### Density and mean nearest-neighbour distance of crystals that contain zirconium

This table gives calculated values of density and mean nearest-neighbour distance for 12 crystals that contain zirconium. The calculations were done with PBE in the unnamed code.

\begin{tabular}{lrrr}
\hline
crystal & structure & density (g/cm³) & mean nearest-neighbour distance (Å) \\
\hline
ZrTiS4 & Pmmn & 2.861 & 2.423 \\
ZrTi3O8 & C222 & 4.053 & 1.954 \\
KScZr2O6 & P4/mmm & 4.374 & 2.198 \\
ZrTiSe4 & Pmmn & 4.378 & 2.557 \\
ZrTi3O8 & I-42m & 4.755 & 1.903 \\
ZrTiO4 & Pmmn & 5.169 & 1.985 \\
NaLaZr2O6 & Cmmm & 5.277 & 2.192 \\
Sr3Zr2SnO9 & Cmmm & 5.482 & 2.228 \\
ZrS & WC type & 5.723 & 2.641 \\
ZrHfGe2O8 & Pm & 6.280 & 1.852 \\
ZrHfSi2S2 & P4mm & 6.364 & 2.607 \\
Ba4Zr2HfPbO12 & I4/mmm & 7.099 & 2.278 \\
\hline
\end{tabular}

Sorting the table by mean nearest-neighbour distance does not put the density into any recognisable order. For ZrTiO4 5.169 g/cm³, ZrTiS4 2.861 g/cm³, ZrTiSe4 4.378 g/cm³, where a single element moves down its group, the density does not rise or fall consistently. Splitting the table in two is useful here: the 3 crystals that contain hafnium average 6.581 g/cm³ in density, and the others average 4.675 g/cm³.